The entries of the following table give the Young's modulus, minimum optical phonon frequency, bulk modulus and density of 11 crystals that contain nitrogen, as computed with SevenNet-0 in SevenNet.

```
crystal          Young's modulus (GPa)  min. optical phonon at Γ (cm⁻¹)  bulk modulus (GPa)  density (g/cm³)
HfTi4N5 (Immm)                  330.90                            111.6               286.0              7.2
Sc2AlN3 (C2/m)                  310.63                           −142.1               239.3              4.2
Hf5TaN6 (Amm2)                  296.09                             74.7               298.3             13.9
HfTiN2 (Pmmn)                   294.34                             91.5               289.6              9.8
Sc3TiN4 (Pm-3m)                 259.22                           −109.2               207.1              4.5
TaWMoN3 (R3)                    255.82                             96.3               317.2             13.0
Nb4CN3 (Pmmm)                   192.37                           −127.9               295.3              7.9
HfTiRuN3 (Imm2)                 150.33                             72.6               232.1              9.4
Sn3N4 (P6_3/m)                   78.03                             54.1               102.7              5.6
AlGaN2O8 (C2)                    55.80                             90.7                36.6              3.1
Li2Cd2PN (R3m)                   31.67                             74.7                63.5              4.9
```

The bulk modulus ranges from 36.6 GPa for AlGaN2O8 to 317.2 GPa for TaWMoN3. In these crystals, a higher bulk modulus generally goes along with a higher density. The trend does not hold for every pair. For Sc2AlN3 the bulk modulus is 239.3 GPa, higher than the 102.7 GPa of Sn3N4, but the density of Sc2AlN3 is 4.2 g/cm³, which is lower than the 5.6 g/cm³ found for Sn3N4. In the table of phonon frequencies, a negative value stands for an imaginary frequency. Such a mode indicates that the structure is not stable in this form.